### Table: longitudinal speed of sound, formation energy and transverse speed of sound of crystals that contain tin

The table below lists the longitudinal speed of sound, formation energy and transverse speed of sound of 10 crystals that contain tin, calculated with SevenNet-0 in SevenNet 0.13.0.

```
crystal       structure  longitudinal speed of sound (km/s)  formation energy (eV/atom)  transverse speed of sound (km/s)
Sn2PbTe2Se         P3m1                               2.887                      −0.401                              1.36
Ni3Ag2PdSn2          Pm                               3.893                      −0.103                              1.44
Zn2SnPbAs4         Ama2                               3.369                      −0.103                              1.46
Cs4Sn3PbF12       Im-3m                               3.619                      −2.468                              1.81
Si2GeSn3S12          P1                               3.394                      −0.373                              1.88
TiSnPb2O6          Amm2                               3.779                      −1.884                              2.06
Mn5CoSn6           Immm                               4.156                      −0.030                              2.27
Mg5SnO6            C2/m                               6.713                      −2.283                              3.19
Mg4SiGeSn2N8         P1                               7.213                      −0.651                              3.96
ZrSiGeSnO8         Pmmm                               7.796                      −2.164                              4.18
```

The transverse speed of sound ranges from 1.36 km/s for Sn2PbTe2Se to 4.18 km/s for ZrSiGeSnO8. If the crystals are compared in pairs, the one with the higher transverse speed of sound usually also has the higher longitudinal speed of sound.

Compare Si2GeSn3S12 with Ni3Ag2PdSn2: Si2GeSn3S12 has the higher transverse speed of sound (1.88 km/s against 1.44 km/s) but the lower longitudinal speed of sound (3.394 km/s against 3.893 km/s). The mean transverse speed of sound is 3.34 km/s among the 3 crystals that contain germanium and 1.94 km/s among the remainder.